For 9 bromine interstitials in crystals that contain bromine, the maximum gap near the Fermi level and defect formation energy given here come from PBEsol calculations run in GPAW 26.7.0.

```
crystal,crystal structure,defect,max. gap near the Fermi level (eV),defect formation energy (eV)
Sr3AsBr3,Pm-3m,"Br interstitial, cell of 29 atoms",1.7,-0.89
SrCaPBr,P4/mmm,"Br interstitial, cell of 33 atoms",0.4,-0.72
CsGeIBr2,Amm2,"Br interstitial, cell of 31 atoms",0.8,-0.26
Cs2Ge2I3Br3,Cm,"Br interstitial, cell of 31 atoms",0.9,0.29
CsBr,CsCl type,"Br interstitial, cell of 33 atoms",2.6,1.04
CaH12Br2O6,P321,"Br interstitial, cell of 43 atoms",3.0,1.18
RbBr,rock salt,"Br interstitial, cell of 33 atoms",3.6,1.37
BaBrF,P4/nmm,"Br interstitial, cell of 25 atoms",3.0,2.34
LiBr,wurtzite,"Br interstitial, cell of 37 atoms",3.2,4.45
```

In general, the defect formation energy is higher where the maximum gap near the Fermi level is larger. The Br interstitial in Sr3AsBr3 and the Br interstitial in CsGeIBr2 go against this tendency: the Br interstitial in Sr3AsBr3 has the larger maximum gap near the Fermi level (1.7 eV against 0.8 eV), yet its defect formation energy is lower (-0.89 eV against -0.26 eV). Averaged over the 3 crystals that contain caesium, the maximum gap near the Fermi level is 1.4 eV, compared with 2.5 eV for the rest. Among these crystals, the largest maximum gap near the Fermi level belongs to the Br interstitial in RbBr and the smallest maximum gap near the Fermi level to the Br interstitial in SrCaPBr. Defect energies are given for neutral defects, with atoms exchanged with the pure elements.